PBEsol calculations in the unnamed code gave the formation energy and volume per atom listed here for 9 crystals of space group P4mm that contain sulfur.

```json
[
  {"crystal": "Sr2Cu2SeSF2", "formation energy (eV/atom)": -2.09, "volume per atom (Å³)": 16.92},
  {"crystal": "BaSrCu2S2F2", "formation energy (eV/atom)": -2.11, "volume per atom (Å³)": 17.23},
  {"crystal": "W2SO5", "formation energy (eV/atom)": -1.81, "volume per atom (Å³)": 17.78},
  {"crystal": "Sr2Li2SeSF2", "formation energy (eV/atom)": -2.52, "volume per atom (Å³)": 17.79},
  {"crystal": "Mg2ZnHgS4", "formation energy (eV/atom)": -0.86, "volume per atom (Å³)": 17.98},
  {"crystal": "Sr2Au2SeSF2", "formation energy (eV/atom)": -1.92, "volume per atom (Å³)": 18.65},
  {"crystal": "Th2P2SeS", "formation energy (eV/atom)": -1.55, "volume per atom (Å³)": 21.58},
  {"crystal": "Pb2SeS", "formation energy (eV/atom)": -0.54, "volume per atom (Å³)": 27.09},
  {"crystal": "Pb4TeSe2S", "formation energy (eV/atom)": -0.47, "volume per atom (Å³)": 29.28}
]
```

The largest volume per atom belongs to Pb4TeSe2S at 29.28 Å³, the smallest volume per atom to Sr2Cu2SeSF2 at 16.92 Å³. In most cases, a crystal with a larger volume per atom also has a higher formation energy.

Compare Sr2Li2SeSF2 and Sr2Cu2SeSF2: the volume per atom of Sr2Li2SeSF2 is larger (17.79 Å³ against 16.92 Å³), but its formation energy is lower (-2.52 eV/atom against -2.09 eV/atom). Averaged over the 4 crystals that contain fluorine, the volume per atom is 17.65 Å³. For the others it is 22.74 Å³. W2SO5 and Mg2ZnHgS4 have nearly the same volume per atom (17.78 Å³ and 17.98 Å³) but clearly different formation energy: -1.81 eV/atom against -0.86 eV/atom.